This table covers 10 films with (110) faces. Its columns give the electron affinity and band gap. The numbers come from vdW-DF-cx calculations run in SIESTA.

| crystal | crystal structure | film | electron affinity (eV) | band gap (eV) |
|---|---|---|---|---|
| Cu2Ag3Cl5(110) | – | 10 Å, Cu at the surface | 4.886 | 0.75 |
| ZnSnP2(110) | I-42d | 7.9 Å | 4.425 | 0.66 |
| AgCl(110) | – | 10 Å, Ag at the surface | 4.377 | 0.99 |
| CaMgTe2(110) | – | 9 Å, Mg at the surface | 4.018 | 0.87 |
| Si(110) | diamond | 9.6 Å, H-capped | 3.735 | 1.06 |
| GaBi(110) | zinc blende | 4.5 Å | 3.573 | 0.66 |
| SiGe(110) | zinc blende | 9.8 Å, H-capped | 3.377 | 1.17 |
| LiAlF4(110) | P-43m | 8.8 Å | 2.878 | 6.56 |
| CaTe(110) | – | 9 Å, Ca at the surface | 2.385 | 1.80 |
| Li2O(110) | antifluorite | 13.1 Å | 1.127 | 3.62 |

Now compare the electron affinity with the band gap. Crystals with a larger electron affinity mostly have a smaller band gap. This is a tendency, not a strict rule. The trend has exceptions, and AgCl(110) and GaBi(110) are one example. AgCl(110) has a larger electron affinity than GaBi(110) (4.377 eV versus 3.573 eV). Still, the band gap of AgCl(110) is larger (0.99 eV versus 0.66 eV).